### Calculated lattice parameter a, transverse speed of sound, elastic constant C12 and Young's modulus for crystals of the Cu3Au type

This table holds calculated lattice parameter a, transverse speed of sound, elastic constant C12 and Young's modulus for 7 crystals of the Cu3Au type. The method was CHGNet 0.3.0, and the program was the chgnet package.

| crystal | a (Å) | transverse speed of sound (km/s) | C12 (GPa) | Young's modulus (GPa) |
|---|---|---|---|---|
| Ni3Si | 3.4964 | 2.4 | 196.36 | 127.99 |
| NbIr3 | 3.9346 | 1.5 | 242.26 | 120.55 |
| LaPd3 | 4.2312 | 1.3 | 94.63 | 47.49 |
| MgZr3 | 4.4854 | 1.2 | 75.64 | 22.28 |
| Ag3Hg | 4.2412 | 0.9 | 60.47 | 28.36 |
| GdIn3 | 4.6741 | 0.9 | 54.35 | 19.70 |
| YIn3 | 4.6515 | 0.8 | 45.45 | 14.79 |

- Broadly, transverse speed of sound rises with elastic constant C12.
- The tendency fails for NbIr3 and Ni3Si: elastic constant C12 242.26 GPa against 196.36 GPa, transverse speed of sound 1.5 km/s against 2.4 km/s. The crystal with the higher elastic constant C12, NbIr3, has the lower transverse speed of sound.
- The transverse speed of sound is highest for Ni3Si and lowest for YIn3.